**Values of volume per atom, density and formation energy for crystals that contain aluminium**

We calculated the volume per atom, density and formation energy of 7 crystals that contain aluminium with PBE+rVV10L, using VASP, and collected the results in this table. No calculation is needed for the mean atomic mass, since the formula fixes it.

```
crystal    structure  volume per atom (Å³)  density (g/cm³)  formation energy (eV/atom)  mean atomic mass (u)
ZnCrAlFe        P4mm                 13.24             6.28                        0.04                 50.05
GaAlSb2         C222                 23.66             5.97                        0.03                 85.06
AlGa2SbN4      P-42m                 13.08             5.46                       -0.23                 43.03
Al4Ag         I4/mmm                 16.54             4.33                       -0.02                 43.16
ScAlO3           R3c                  9.95             4.00                       -3.31                 23.99
Al2O3           R-3c                  8.70             3.89                       -3.10                 20.39
Al4Cu         I4/mmm                 15.22             3.74                       -0.07                 34.29
```

The formation energy ranges from -3.31 eV/atom for ScAlO3 up to 0.04 eV/atom for ZnCrAlFe. On the whole, a higher mean atomic mass goes along with a higher formation energy in this table. Not every pair fits. The mean atomic mass of GaAlSb2 is higher than that of ZnCrAlFe (85.06 u against 50.05 u), and still the formation energy of GaAlSb2 is lower (0.03 eV/atom against 0.04 eV/atom).